Calculated values of the mean nearest-neighbour distance and formation energy are reported here for 7 crystals of three elements. All calculations were carried out in GPAW 26.7.0 at the PBE level.

| crystal | mean nearest-neighbour distance (Å) | formation energy (eV/atom) |
|---|---|---|
| Zr2HfN3 (P2/m) | 2.2726 | −1.738 |
| Pd2SiGe (Pmn2_1) | 2.4951 | −0.487 |
| Fe3Co2Pd (P4/mmm) | 2.4992 | −0.041 |
| TaVSe4 (Cmmm) | 2.5156 | −0.587 |
| Ga3InAs4 (Amm2) | 2.5191 | −0.304 |
| NbWSi4 (Cmmm) | 2.6636 | −0.407 |
| CeAg2As2 (P-3m1) | 2.7441 | −0.604 |

The formation energy ranges from −1.738 eV/atom for Zr2HfN3 to −0.041 eV/atom for Fe3Co2Pd. Across these crystals, the formation energy gives no clear indication of the mean nearest-neighbour distance.